Crystals of space group P3m1 that contain nitrogen with their computed Poisson's ratio, estimated Vickers hardness and minimum optical phonon frequency

We calculated the Poisson's ratio, estimated Vickers hardness and minimum optical phonon frequency for 8 crystals of space group P3m1 that contain nitrogen using r2SCAN in VASP, and the results are gathered in the table.

```
crystal  Poisson's ratio  estimated Vickers hardness (GPa)  min. optical phonon at Γ (cm⁻¹)
B2PN               0.162                              29.7                           286.37
AlBN2              0.263                              22.2                           318.20
AlB2PN2            0.237                              20.9                           209.61
GaB2PN2            0.270                              17.4                           176.46
Ga3P2N             0.263                               8.8                            76.29
Al3P2N             0.281                               8.3                            99.88
Al3AsPN            0.301                               6.9                            86.40
In3P2N             0.311                               5.2                            46.84
```

The highest Poisson's ratio in the table belongs to In3P2N, at 0.311. At the other end, B2PN has the lowest Poisson's ratio, at 0.162. By and large, the Poisson's ratio and the estimated Vickers hardness move in opposite directions here: where the Poisson's ratio is higher, the estimated Vickers hardness is usually lower. A case that breaks the pattern is AlBN2. Its Poisson's ratio of 0.263 is higher than the 0.237 of AlB2PN2, and yet its estimated Vickers hardness, at 22.2 GPa, is higher than the 20.9 GPa of AlB2PN2. The 4 crystals that contain boron have a mean Poisson's ratio of 0.233. The others average 0.289.